# Tabulated band gaps of crystals that contain antimony

For 15 crystals that contain antimony, the band gaps were calculated with HSE06+D3(BJ)-ATM in the unnamed code. The results are given in the following table. All crystal structures had been relaxed with PBEsol before the present calculations were made. It should be kept in mind that the mean atomic mass follows from the composition and was not calculated.

| crystal | structure | mean atomic mass (u) | band gap (eV) |
|---|---|---|---|
| Ga4In4Bi4Sb3As | R3m | 125.89 | 0.0 |
| GaInBiSb | R3m | 128.82 | 0.0 |
| Al2Ga3SbN6 | P3m1 | 39.08 | 0.0 |
| AlGa2In3Sb6 | C222 | 103.45 | 0.7 |
| Ga2In2Bi2SbAs | R3m | 122.97 | 0.0 |
| In2SbAs | R3m | 106.58 | 0.0 |
| AlIn2Sb3 | Imm2 | 103.65 | 1.0 |
| Al5In2Sb4AsP2 | Cm | 70.60 | 1.2 |
| In2AuSb3 | Imm2 | 131.98 | 0.0 |
| KNaSb2O6 | R3 | 40.16 | 4.4 |
| In6SbAs2P3 | P31m | 87.79 | 0.6 |
| NaSbO3 | R-3 | 38.55 | 4.5 |
| Ga5SbAs2P2 | Imm2 | 68.22 | 1.3 |
| Ga4In4Bi4SbAs3 | R3m | 120.04 | 0.0 |
| Ga2InSb3 | I-4m2 | 103.26 | 0.5 |

- Al2Ga3SbN6 and NaSbO3 have almost equal mean atomic masses, 39.08 u and 38.55 u. Their band gaps, however, are clearly different: 0.0 eV and 4.5 eV.
- The band gap tends to decrease as the mean atomic mass increases. Crystals whose mean atomic mass is higher mostly show a smaller band gap.
- One exception is AlIn2Sb3, compared with Al2Ga3SbN6. Although the mean atomic mass of AlIn2Sb3 is higher (103.65 u against 39.08 u), its band gap (1.0 eV) is larger than that of Al2Ga3SbN6 (0.0 eV).